# A table of shear modulus and longitudinal speed of sound for crystals that contain indium

The following table collects shear modulus and longitudinal speed of sound for 7 crystals that contain indium. These are calculated values, obtained with MACE-MPA-0 using MACE.

| crystal | shear modulus (GPa) | longitudinal speed of sound (km/s) |
|---|---|---|
| AlGaIn6Te7S (Cm) | 11 | 2.49 |
| AlGaIn2Sb4 (Amm2) | 21 | 3.78 |
| GaIn5SbAs5 (Cm) | 22 | 3.87 |
| Eu2Al3In (R-3m) | 44 | 4.19 |
| Y3InN (Pm-3m) | 58 | 5.27 |
| MgAlInO4 (R3m) | 67 | 7.16 |
| AlIn2N3 (P-3m1) | 102 | 6.79 |

The shear modulus of AlIn2N3, 102 GPa, is the highest in the table, while that of AlGaIn6Te7S, 11 GPa, is the lowest. If we compare the shear modulus with the longitudinal speed of sound, we see a general tendency for a higher shear modulus to come with a higher longitudinal speed of sound. AlIn2N3 and MgAlInO4 are one example that goes against this tendency. AlIn2N3 has the higher shear modulus (102 GPa against 67 GPa), but its longitudinal speed of sound is lower: 6.79 km/s against 7.16 km/s. On average, the shear modulus is 18 GPa for the 3 crystals that contain gallium and 68 GPa for the rest.